Films with (100) faces and their surface energy and density of states near the Fermi level

Below are 7 films with (100) faces. We calculated their surface energy and density of states near the Fermi level with LDA, using CP2K.

```
crystal	crystal structure	film	surface energy (J/m²)	DOS within 0.2 eV of the Fermi level (states/eV per atom)
ZrGe(100)	NiAs type	5.6 Å	1.808	1.07
VO2(100)	P4_2/mnm	11.3 Å	1.020	0.63
TiSi(100)	Pnma	9.6 Å	2.766	0.55
ZrTiSi2(100)	Pmn2_1	5.6 Å	2.204	0.54
CaCo2P2(100)	I4/mmm	7.6 Å	1.665	0.51
Co2MoB4(100)	Immm	7.6 Å	3.621	0.50
Al6Ga(100)	C2/m	4.7 Å	1.035	0.45
```

Plot surface energy against density of states near the Fermi level for these crystals. The points show no clear pattern. Of all crystals in the table, Co2MoB4(100) has the highest surface energy (3.621 J/m²). VO2(100) has the lowest surface energy (1.020 J/m²).